Calculated bulk modulus, formation energy and Young's modulus of crystals that contain copper

Here we summarize PBE calculations in SIESTA 5.4.2 of the bulk modulus, formation energy and Young's modulus for 10 crystals that contain copper.

```
crystal    structure  bulk modulus (GPa)  formation energy (eV/atom)  Young's modulus (GPa)
Mg3Cu2O5      I4/mmm                 153                       -1.86                 224.03
ZrAl2Cu       P4/nmm                 102                       -0.33                 152.99
CuBiO3          R-3c                  94                       -0.64                 108.39
Cu3SbP          Pmm2                  78                        0.17                  66.82
Cu4Br3Cl       Pm-3m                  52                       -0.21                  29.29
NiCu2Sn        F-43m                 135                       -0.01                  72.29
Al3Cu          P-3m1                  93                       -0.03                  94.87
ZnCuSe2          R3m                  55                       -0.29                  44.83
NaZn2CuH6      Fm-3m                  62                        0.28                  19.60
FeCu2H6        Fm-3m                 112                        0.26                  34.91
```

If you sort the crystals by bulk modulus, the Young's modulus mostly increases along with it, though a few crystals break the pattern. Compare FeCu2H6 and Al3Cu. The bulk modulus is higher for FeCu2H6 (112 GPa against 93 GPa), but the Young's modulus of FeCu2H6 is lower (34.91 GPa against 94.87 GPa), contrary to the trend.

Comparing NiCu2Sn with ZrAl2Cu gives a further exception. The bulk modulus is higher for NiCu2Sn (135 GPa against 102 GPa), but the Young's modulus of NiCu2Sn is lower (72.29 GPa against 152.99 GPa). Of all the crystals listed, Mg3Cu2O5 has the highest bulk modulus (153 GPa) and Cu4Br3Cl the lowest (52 GPa).